Net spin moment per atom outside the frozen 4f shells, formation energy and volume per atom in a set of crystals that contain arsenic

What follows is a table of 7 crystals that contain arsenic with their net spin moment per atom outside the frozen 4f shells, formation energy and volume per atom. None of the values is measured. All were calculated at the PBE level using VASP 6.6.1.

```
crystal	net moment per atom, without frozen 4f (μB)	formation energy (eV/atom)	volume per atom (Å³)
La3TbV8As8 (P4/mmm)	0.00	-0.792	18.9
NdFe2BAs (Cmcm)	0.25	-0.396	14.8
TmFe4As2 (P4_2/mnm)	1.00	-0.426	14.2
Pr4TmFe10As10 (I4/m)	0.00	-0.619	16.6
TmCoAs (P6_3/mmc)	0.20	-0.843	17.7
PrCo8As5 (Pmmn)	0.00	-0.355	13.9
SmNi2As2 (P4/nmm)	0.00	-0.820	16.5
```

Of all the crystals listed, PrCo8As5 has the highest formation energy (-0.355 eV/atom) and TmCoAs the lowest (-0.843 eV/atom). On the whole, crystals with a larger volume per atom have a lower formation energy, though there are exceptions. La3TbV8As8 does not fit this tendency: its volume per atom is larger than that of TmCoAs (18.9 Å³ against 17.7 Å³), yet its formation energy is higher (-0.792 eV/atom against -0.843 eV/atom). Averaged over the 3 crystals that contain iron, the formation energy comes to -0.480 eV/atom. For the remaining crystals the mean is -0.703 eV/atom.